### Table of maximum atomic spin moment and maximum gap near the Fermi level for point defects in crystals that contain aluminium

The table lists the calculated maximum atomic spin moment and maximum gap near the Fermi level of 11 point defects in crystals that contain aluminium, obtained with PBE0 in the unnamed code. Prior to these calculations, the structures were relaxed with r2SCAN.

```
crystal     crystal structure                            defect  max. spin moment of an atom (μB)  max. gap near the Fermi level (eV)
YSc3AlN5                   Cm  N interstitial, cell of 51 atoms                               0.2                               1.591
ScAlO3                    R3c                            25% Pb                               0.2                               2.691
LaYAl2O6                  R32        Pb-doped, cell of 40 atoms                               0.2                               2.519
InAlN2                  I-42d      In vacancy, cell of 31 atoms                               0.2                               0.773
AlBN2                  Pmc2_1        Pb-doped, cell of 32 atoms                               0.2                               2.212
GaAlN2                   P3m1                          8.33% Zn                               0.2                               3.519
ZnAlGaO4                 Imma        Au-doped, cell of 28 atoms                               0.4                               2.072
YAlO3                     R32       Y vacancy, cell of 39 atoms                               0.5                               3.710
ScAlN2                 Pna2_1      Al vacancy, cell of 31 atoms                               0.5                               1.931
Al2CoO4                spinel       O vacancy, cell of 55 atoms                               2.5                               3.784
AlGa2In3N6               P3m1        Fe-doped, cell of 36 atoms                               3.8                               1.885
```

Among these crystals, the O vacancy in Al2CoO4 has the largest maximum gap near the Fermi level, at 3.784 eV, and the In vacancy in InAlN2 the smallest maximum gap near the Fermi level, at 0.773 eV. Across the table, the maximum atomic spin moment gives no clear indication of the maximum gap near the Fermi level.